The minimum direct gap and mean nearest-neighbour distance given here for 8 films that contain calcium came from PBE calculations run in CP2K.

```
crystal           crystal structure                     film  minimum direct gap (eV)  mean nearest-neighbour distance (Å)
SrCa2O3(001)                      –  14 Å, Sr at the surface                      2.2                               2.3894
CaF2(111)                  fluorite                   18.8 Å                      7.0                               2.3925
Ca2MgO3(001)                      –  14 Å, Mg at the surface                      2.9                               2.2724
CaTa2O6(100)               P4_2/mnm                    7.4 Å                      3.3                               1.9373
Ca2ClF3(010)                      –   8 Å, Cl at the surface                      3.4                               2.3500
SrCa2Cl2F4(110)                   –  10 Å, Cl at the surface                      5.5                               2.4871
Sr2Ca3Br10(001)                   –  11 Å, Sr at the surface                      4.0                               2.9256
Ca3Mo3Se4O8(001)                  –   8 Å, Se at the surface                      0.8                               2.0065
```

Of all entries, CaF2(111) had the largest minimum direct gap, at 7.0 eV, and Ca3Mo3Se4O8(001) the smallest, at 0.8 eV. Where the mean nearest-neighbour distance was larger, the minimum direct gap was mostly larger too.

SrCa2O3(001) and CaTa2O6(100) did not fit this. The mean nearest-neighbour distance of SrCa2O3(001) was larger (2.3894 Å against 1.9373 Å), but its minimum direct gap, 2.2 eV, was smaller than the 3.3 eV of CaTa2O6(100). Averaged over the 4 crystals that contain oxygen, the minimum direct gap was 2.3 eV. For the remaining crystals the mean was 5.0 eV.